**Table of density of states near the Fermi level and Fermi velocity for crystals of space group I4/mmm that contain palladium**

Calculated values of the density of states near the Fermi level and Fermi velocity for 9 crystals of space group I4/mmm that contain palladium are collected in the table. The calculations used LDA in FLEUR MaX-R8.1. Before these calculations, the structures had been relaxed with another method, PBEsol. Unlike the other columns, the mean atomic mass is not calculated but taken from the formula.

```
crystal  mean atomic mass (u)  DOS within 0.2 eV of the Fermi level (states/eV per atom)  mean Fermi velocity (×10⁵ m/s)
NaPd3                      86                                                        1.2                           2.150
AgPd3                     107                                                        1.3                           2.545
ZrPd2                     101                                                        0.6                           4.054
Zr2Pd                      96                                                        0.7                           4.250
HfPd2                     130                                                        0.6                           4.282
Hf2Pd                     154                                                        0.6                           4.808
InPd3                     109                                                        0.4                           6.283
BePd2                      74                                                        0.3                           8.060
PdBi2                     175                                                        0.4                           8.850
```

A higher density of states near the Fermi level mostly goes with a lower Fermi velocity in this table. Against this tendency, AgPd3 has a higher density of states near the Fermi level than NaPd3 (1.3 states/eV per atom against 1.2 states/eV per atom) and still a higher Fermi velocity (2.545 ×10⁵ m/s against 2.150 ×10⁵ m/s).